This section reports calculated minimum optical phonon frequency and formation energy for 9 crystals that contain boron. All values come from PBEsol calculations carried out in VASP.

| crystal | structure | min. optical phonon at Γ (cm⁻¹) | formation energy (eV/atom) |
|---|---|---|---|
| YScBN3 | P3m1 | −505.7 | −0.7257 |
| Ti3AlB | Pm-3m | 198.0 | −0.3977 |
| Sc3BBi | Pm-3m | 112.4 | −0.6052 |
| GaBSbAs | Pmm2 | 63.0 | 0.1829 |
| LiBO2 | I-42d | 305.0 | −2.5002 |
| YAlB2N4 | R3m | −64.3 | −0.7289 |
| CoNiB2 | Pmn2_1 | 191.4 | −0.3941 |
| B2TeC | I-42d | 172.9 | 0.4412 |
| MoB4 | Immm | 333.1 | −0.2121 |

No clear relationship between the formation energy and the minimum optical phonon frequency emerges from this table. At 0.4412 eV/atom, the formation energy of B2TeC exceeds that of every other entry, and at −2.5002 eV/atom, the formation energy of LiBO2 is below all the rest. The minimum optical phonon frequencies of YScBN3 and YAlB2N4, at −505.7 cm⁻¹ and −64.3 cm⁻¹, are well apart, even though their formation energies are nearly equal at −0.7257 eV/atom and −0.7289 eV/atom. Negative frequencies in the table denote imaginary modes. Where one appears, the structure is not stable in the form given.